For 13 sheets that contain antimony, we collect here the layer spacing, effective electron mass, ionisation energy and effective hole mass as obtained from PBE+D3(BJ) calculations carried out in VASP.

```
crystal           form  layer spacing (Å)  electron mass (mₑ)  ionisation energy (eV)  hole mass (mₑ)
AgSbBr4       3 layers             6.2592               0.424                   6.027            1.48
SbI3          2 layers             6.8610               0.348                   6.008            2.30
Bi2Sb4Te3Se6  2 layers             9.6581               0.096                   5.197            0.34
Sb2TeSe2      2 layers             9.6007               0.106                   5.090            0.29
Bi2Sb2Te3Se3  2 layers             9.8138               0.108                   5.006            0.32
Sb4Te3S3      2 layers             9.7700               0.139                   4.904            0.46
Bi2Sb2Te5Se   2 layers            10.0251               0.092                   4.868            0.26
Bi2Sb4Te6Se3  2 layers             9.9070               0.088                   4.860            0.24
BiSb5Te6Se3   2 layers             9.8720               0.087                   4.804            0.27
BiSb3Te3Se3   2 layers             9.7811               0.116                   4.779            0.31
Bi2Sb4Te9     2 layers            10.0926               0.086                   4.764            0.29
BiSb3Te6      3 layers            10.0722               0.086                   4.638            0.33
Sb2Te2O       2 layers             5.7167               1.086                   4.493            0.44
```

In most cases, a crystal with a larger layer spacing than another has a smaller effective electron mass. Not every pair follows this pattern. Although Bi2Sb2Te3Se3 has a larger layer spacing than Bi2Sb4Te3Se6, 9.8138 Å versus 9.6581 Å, its effective electron mass of 0.108 mₑ is larger than that of Bi2Sb4Te3Se6, which is 0.096 mₑ. The 8 crystals that contain bismuth have a mean effective electron mass of 0.095 mₑ, compared with 0.421 mₑ for the rest.